Calculated basal-plane lattice thermal conductivity at 300 K, bulk modulus and shear modulus of crystals of space group R3m

For 9 crystals of space group R3m, the basal-plane lattice thermal conductivity at 300 K, bulk modulus and shear modulus were calculated with PET-OMAD-S+D3(BJ) using UPET, and the results are given below.

| crystal | basal-plane lattice thermal conductivity at 300 K (W/(m K)) | bulk modulus (GPa) | shear modulus (GPa) |
|---|---|---|---|
| Cd5Te2Se2S | 2.56 | 52 | 13 |
| Mg2Cd2TeS3 | 4.06 | 54 | 15 |
| Zn5Te2Se2S | 9.69 | 63 | 26 |
| YSc2In2N5 | 11.71 | 187 | 112 |
| Y2ScGaN4 | 7.25 | 188 | 89 |
| AlInO3 | 32.40 | 199 | 88 |
| Sc2GaIn2N5 | 7.57 | 203 | 102 |
| Sc2AlIn2N5 | 9.97 | 213 | 118 |
| ScAl2GaN4 | 16.08 | 236 | 167 |

- In this table, bulk modulus and basal-plane lattice thermal conductivity at 300 K tend to rise together.
- Against this tendency, Sc2GaIn2N5 combines a higher bulk modulus than YSc2In2N5 (203 GPa against 187 GPa) with a basal-plane lattice thermal conductivity at 300 K that is lower (7.57 W/(m K) against 11.71 W/(m K)).
- A mean basal-plane lattice thermal conductivity at 300 K of 19.48 W/(m K) holds for the 3 crystals that contain aluminium, and a mean of 7.14 W/(m K) for all others.